The table below lists the mean nearest-neighbour distance and work function of 7 films with (111) faces, all calculated with PBEsol in VASP.

| crystal | crystal structure | film | mean nearest-neighbour distance (Å) | work function (eV) |
|---|---|---|---|---|
| LuIn3(111) | Cu3Au type | 10.4 Å | 3.1405 | 4.101 |
| InAg6Sn(111) | – | 10 Å, Sn at the surface | 2.8987 | 4.455 |
| Ag3Au(111) | Cu3Au type | 9.4 Å | 2.8460 | 4.715 |
| AlAg6Au(111) | – | 9 Å, Al at the surface | 2.8258 | 4.737 |
| Pt(111) | – | 14 Å, Pt at the surface | 2.7616 | 5.854 |
| Au(111) | bcc | 17.8 Å | 2.7466 | 5.077 |
| CoSi2(111) | fluorite | 9.2 Å | 2.2884 | 5.246 |

Among the crystals listed, LuIn3(111) has the largest mean nearest-neighbour distance, at 3.1405 Å, while CoSi2(111) has the smallest, at 2.2884 Å. A larger work function usually goes with a smaller mean nearest-neighbour distance in this table. A case that does not fit is the comparison of Pt(111) (work function 5.854 eV, mean nearest-neighbour distance 2.7616 Å) with Au(111) (work function 5.077 eV, mean nearest-neighbour distance 2.7466 Å), where the larger work function is accompanied by a larger mean nearest-neighbour distance.